A look at the maximum atomic spin moments of crystals of four elements

I ran PBE calculations in FLEUR for 7 crystals of four elements, and the table collects the resulting maximum atomic spin moments. The mean atomic mass is not a result of the calculations. I read it off the formula.

```
crystal     structure  max. spin moment of an atom (μB)  mean atomic mass (u)
Fe2CoNiB4          Pm                              0.89                  34.1
TiRu2GeO8        Immm                              0.64                  37.6
Ti2TaVO8         Immm                              1.49                  38.0
Ti2GaFeCo2       Cmcm                              1.82                  56.5
MnFe2CoNi8       Pmm2                              3.23                  57.9
AlCoNiRu        F-43m                              1.14                  61.4
La2RuBiO6          R3                              0.69                  68.4
```

Here the maximum atomic spin moment and the mean atomic mass appear to go their own ways.